## Crystals of two elements and their calculated density of states near the Fermi level and Fermi velocity

We calculated the density of states near the Fermi level and Fermi velocity of 10 crystals of two elements with r2SCAN, using Quantum ESPRESSO 7.5, and the results are collected in the following table. The structures entering these calculations had been optimized with LDA. The mean atomic mass was obtained from the formula and not from the calculations.

| crystal | DOS within 0.2 eV of the Fermi level (states/eV per atom) | mean Fermi velocity (×10⁵ m/s) | mean atomic mass (u) |
|---|---|---|---|
| Ag3Au (Cmmm) | 0.3 | 12.774 | 130 |
| CrN (rock salt) | 0.5 | 2.574 | 33 |
| WP (WC type) | 0.4 | 7.026 | 107 |
| WN (wurtzite) | 0.6 | 4.215 | 99 |
| ZrN (rock salt) | 0.3 | 10.843 | 53 |
| WS3 (ReO3 type) | 0.6 | 5.676 | 70 |
| WMo (Cmmm) | 0.5 | 8.549 | 140 |
| HfRu (CsCl type) | 0.2 | 7.770 | 140 |
| ZnAg3 (Cmmm) | 0.2 | 12.269 | 97 |
| BeAl (CsCl type) | 0.3 | 14.354 | 18 |

Of all entries, BeAl shows the highest Fermi velocity, 14.354 ×10⁵ m/s, and CrN the lowest, 2.574 ×10⁵ m/s. In general, a higher Fermi velocity is accompanied by a lower density of states near the Fermi level. Not all crystals follow this pattern. The Fermi velocity is higher for Ag3Au (12.774 ×10⁵ m/s) than for HfRu (7.770 ×10⁵ m/s), whereas the density of states near the Fermi level of Ag3Au (0.3 states/eV per atom) is higher than that of HfRu (0.2 states/eV per atom). The 3 crystals that contain nitrogen have a mean Fermi velocity of 5.877 ×10⁵ m/s, compared with 9.774 ×10⁵ m/s for the remainder.